## Crystals of space group Cmmm compared by maximum atomic spin moment, lattice parameter c and density

Listed below are 6 crystals of space group Cmmm, each with its maximum atomic spin moment, lattice parameter c and density, all calculated with vdW-DF-cx as implemented in SIESTA.

```
crystal  max. spin moment of an atom (μB)   c (Å)  density (g/cm³)
RuPbSe4                               0.0  4.0165              6.5
MgCoF4                                2.7  3.1755              3.8
RuPbS4                                0.0  3.8900              5.4
CdCoF4                                2.7  3.3736              5.0
ZrV                                   0.7  4.3628              6.7
RuPbO4                                1.1  3.2854              8.0
```

The 3 crystals that contain lead have a mean maximum atomic spin moment of 0.4 μB, compared with 2.0 μB for the remainder. The maximum atomic spin moment and the lattice parameter c move in opposite directions in most cases, though not in every pair of crystals. One departure concerns ZrV and RuPbS4. With a maximum atomic spin moment of 0.7 μB, ZrV exceeds RuPbS4 (0.0 μB), while its lattice parameter c, at 4.3628 Å, is larger than that of RuPbS4, at 3.8900 Å.